Crystals of space group P4/mmm compared by minimum direct gap and effective electron mass

Each row of the table is one of 11 crystals of space group P4/mmm, and the columns give the minimum direct gap and effective electron mass. These values were obtained by calculation with LAK in VASP 6.6.1. The structures used here were relaxed beforehand with PBEsol, another method.

```
crystal,minimum direct gap (eV),electron mass (mₑ)
SrCaSn2O6,3.722,0.2
Mg2ZnCdO4,3.271,0.3
La2YAlO6,2.306,0.6
BaLi4Se2I2,1.784,0.6
CaLi4Se2I2,2.909,0.6
Lu2ScAlO6,3.182,0.5
Sr2CaTi3O9,2.958,0.6
BaSr2Ti3O9,2.768,0.6
BaSrZr2O6,4.273,0.5
Ba2ZrHfO6,4.259,0.5
Y2ScAlO6,2.962,0.5
```

Of all the crystals listed, BaSrZr2O6 has the largest minimum direct gap and BaLi4Se2I2 the smallest minimum direct gap, with 4.273 eV and 1.784 eV. In this table, minimum direct gap and effective electron mass tend to pull against each other, with a larger minimum direct gap in most cases pairing with a smaller effective electron mass. The trend breaks for BaSrZr2O6 and Mg2ZnCdO4: BaSrZr2O6 has a larger minimum direct gap (4.273 eV, against 3.271 eV for Mg2ZnCdO4), but the effective electron mass of BaSrZr2O6 is larger, at 0.5 mₑ against 0.3 mₑ.